## Computed density, mean nearest-neighbour distance and Young's modulus across crystals that contain gallium

Using VASP with PBE, we computed the density, mean nearest-neighbour distance and Young's modulus for a set of 12 crystals that contain gallium, listed in the table that follows. The column with the mean atomic mass needs no calculation, since it follows from the chemical formula.

```
crystal	density (g/cm³)	mean atomic mass (u)	mean nearest-neighbour distance (Å)	Young's modulus (GPa)
GaBi3Br3 (Pm-3m)	6.7	133.8	3.074	25
AlGa3Sb4 (P-43m)	5.0	90.4	2.692	65
Sc3GaSi (Pm-3m)	3.1	46.5	2.691	96
GaInCdSe4 (I-4)	5.1	87.5	2.518	41
Al2GaAs3 (Imm2)	4.1	58.1	2.483	100
Ga4SbAsP2 (Cm)	4.7	67.2	2.435	101
AlGa3SbP3 (Amm2)	4.1	56.4	2.422	103
ScGa3N4 (Pm-3m)	6.2	38.8	2.179	319
AlGaSbN (Pmm2)	5.1	58.1	2.159	71
LaYGa2O6 (P4/mmm)	6.6	46.3	2.088	246
AlGa2N3 (P3m1)	5.1	34.7	1.936	270
AlGa3H12 (R-3m)	2.1	15.5	1.746	67
```

Among these crystals, ScGa3N4 has the highest Young's modulus, at 319 GPa, while GaBi3Br3 has the lowest Young's modulus, at 25 GPa. Crystals with a higher mean atomic mass mostly have a lower Young's modulus, though the trend is not strict. An exception to this trend shows up with AlGa3SbP3 and AlGa3H12. Although AlGa3SbP3 has the higher mean atomic mass of the two (56.4 u against 15.5 u), its Young's modulus is higher, at 103 GPa against 67 GPa.